The table holds calculated Fermi velocity and density of states near the Fermi level. It covers 16 crystals of two elements. The calculations used PBEsol+SOC in FLEUR MaX-R8.1. A relaxation with PBEsol preceded these calculations. Unlike the other columns, the mean atomic mass follows from the formula.

| crystal | mean atomic mass (u) | mean Fermi velocity (×10⁵ m/s) | DOS within 0.2 eV of the Fermi level (states/eV per atom) |
|---|---|---|---|
| YZn (CsCl type) | 77.1 | 2.90 | 1.14 |
| LiRh (WC type) | 54.9 | 4.08 | 0.78 |
| LaZn (CsCl type) | 102.1 | 4.24 | 1.01 |
| GaRu (CsCl type) | 85.4 | 4.77 | 0.88 |
| IrMo (Pmma) | 144.1 | 5.34 | 0.69 |
| LiAl (Fd-3m) | 17.0 | 5.39 | 0.18 |
| LaCu2 (P6/mmm) | 88.7 | 5.39 | 0.61 |
| CdTe (rock salt) | 120.0 | 5.47 | 0.45 |
| ZrRu (CsCl type) | 96.1 | 6.95 | 0.31 |
| PtSb (NiAs type) | 158.4 | 7.16 | 0.48 |
| TiRu (CsCl type) | 74.5 | 7.34 | 0.25 |
| Au3Pb (Cu3Au type) | 199.5 | 7.98 | 0.34 |
| ZrN (rock salt) | 52.6 | 10.25 | 0.33 |
| LiCd (Fd-3m) | 59.7 | 10.35 | 0.32 |
| LiAu (CsCl type) | 102.0 | 11.39 | 0.22 |
| MgCu (CsCl type) | 43.9 | 11.61 | 0.30 |

In most cases a higher Fermi velocity goes with a lower density of states near the Fermi level. This is a tendency, not a law. Not every pair fits. For ZrN the Fermi velocity is 10.25 ×10⁵ m/s and the density of states near the Fermi level is 0.33 states/eV per atom. For LiAl they are 5.39 ×10⁵ m/s and 0.18 states/eV per atom. The density of states near the Fermi level of ZrN is higher, although its Fermi velocity is higher.

Au3Pb is also an exception. Its Fermi velocity is higher than that of ZrRu, 7.98 ×10⁵ m/s against 6.95 ×10⁵ m/s. Yet its density of states near the Fermi level is higher: 0.34 states/eV per atom against 0.31 states/eV per atom. The density of states near the Fermi level is highest for YZn, 1.14 states/eV per atom, and lowest for LiAl, 0.18 states/eV per atom.